Calculated values of band gap, Poisson's ratio and shear modulus are given for 8 crystals that contain yttrium. All calculations were carried out in the unnamed plane-wave code at the r2SCAN level.

| crystal | structure | band gap (eV) | Poisson's ratio | shear modulus (GPa) |
|---|---|---|---|---|
| YNiBi | half-Heusler | 0.31 | 0.2420 | 55 |
| YGaN2 | P4/mmm | 0.00 | 0.2262 | 114 |
| YPb3 | Cu3Au type | 0.00 | 0.4181 | 9 |
| YN | P6_3/mmc | 1.11 | 0.3226 | 55 |
| YNbO4 | P2_1 | 3.18 | 0.2683 | 78 |
| YPt3 | Cu3Au type | 0.00 | 0.3151 | 78 |
| YB2C2 | P4/mbm | 0.00 | 0.2125 | 131 |
| YAl2N3 | P-3m1 | 0.97 | 0.2557 | 127 |

For the crystals listed here, the band gap and the Poisson's ratio appear to be unrelated.